This table gives calculated values of the density of states near the Fermi level and mean nearest-neighbour distance for 7 crystals of space group C222. All calculations were carried out with PBE in VASP 6.6.1.

```
crystal      DOS within 0.2 eV of the Fermi level (states/eV per atom)  mean nearest-neighbour distance (Å)
Ta2NbGe6                                                          0.39                               2.6844
CuAuSn8                                                           0.45                               2.8223
Hf2CoIr3Si4                                                       0.42                               2.4474
Ta2NbAl6                                                          0.72                               2.7227
TaNb2Si6                                                          0.38                               2.5848
WGe2O6                                                            0.19                               1.7971
Ta2MoSi6                                                          0.31                               2.5642
```

At the top of the range for mean nearest-neighbour distance is CuAuSn8, with 2.8223 Å. At the bottom is WGe2O6, with 1.7971 Å. As the density of states near the Fermi level becomes higher, the mean nearest-neighbour distance mostly becomes larger too, with some exceptions. The trend does not hold everywhere. Compare Hf2CoIr3Si4 and TaNb2Si6, with a density of states near the Fermi level of 0.42 states/eV per atom and 0.38 states/eV per atom respectively. Although Hf2CoIr3Si4 has the higher density of states near the Fermi level, its mean nearest-neighbour distance of 2.4474 Å is smaller than the 2.5848 Å found for TaNb2Si6.